For 10 crystals of space group P-43m, I ran PET-OMAD-S calculations in UPET 0.3.1 and collected the shear modulus and heat capacity at 300 K in the table below.

```
crystal   shear modulus (GPa)  isobaric heat capacity at 300 K (J/(K·mol of atoms))
KNa7Se4                    11                                                 25.03
InB3As4                    54                                                 20.38
Si7Ge                      49                                                 20.49
Zn4TeO3                    24                                                 22.20
ZnBe3Se4                   44                                                 21.01
Al4Sb3P                    30                                                 22.40
GaB3P4                     96                                                 17.42
Al4As3N                    44                                                 21.14
AlB3P4                     88                                                 17.20
InB3P4                     71                                                 18.21
```

The heat capacity at 300 K and the shear modulus tend to move in opposite directions in this table. Al4Sb3P has a higher heat capacity at 300 K than Zn4TeO3 (22.40 J/(K·mol of atoms) vs. 22.20 J/(K·mol of atoms)), yet the shear modulus of Al4Sb3P is higher: 30 GPa vs. 24 GPa. The extremes of the shear modulus are GaB3P4 at 96 GPa and KNa7Se4 at 11 GPa. For AlB3P4 88 GPa, GaB3P4 96 GPa, InB3P4 71 GPa, where only one element moves down the group, the shear modulus goes up at some steps and down at others. For the 4 crystals that contain boron, the mean shear modulus comes to 77 GPa, compared with 34 GPa for all other entries.